For 9 crystals that contain lithium, the formation energy, mean nearest-neighbour distance and density given below were obtained from r2SCAN calculations carried out in GPAW. Whether each of these crystals can actually be made is not established by such calculations. Some are known only on paper.

```
crystal,structure,formation energy (eV/atom),mean nearest-neighbour distance (Å),density (g/cm³)
LiCdH2,P4/mmm,0.0789,2.092,4.26
LiHg3,P6_3/mmc,-0.2069,2.997,11.72
Li3AgPd2H4,Amm2,-0.3258,1.810,5.53
Li6SbPTe8,Amm2,-0.5451,2.703,4.28
LiPt2Sn,Heusler,-0.6097,2.732,13.64
Li6SbAs,P4/nmm,-0.7448,2.728,3.08
Li2MgGeSe4,I-42m,-1.0457,2.438,3.67
LiZr2S4,C2/m,-1.8291,2.573,3.66
Li8ICl7,Fm-3m,-1.9575,2.587,2.46
```

A higher density is, for most entries, accompanied by a higher formation energy. LiPt2Sn and LiCdH2 run counter to this tendency. With 13.64 g/cm³, LiPt2Sn has a higher density than LiCdH2 with 4.26 g/cm³, but a lower formation energy: -0.6097 eV/atom compared with 0.0789 eV/atom. Among these crystals, LiPt2Sn has the highest density (13.64 g/cm³) and Li8ICl7 the lowest density (2.46 g/cm³).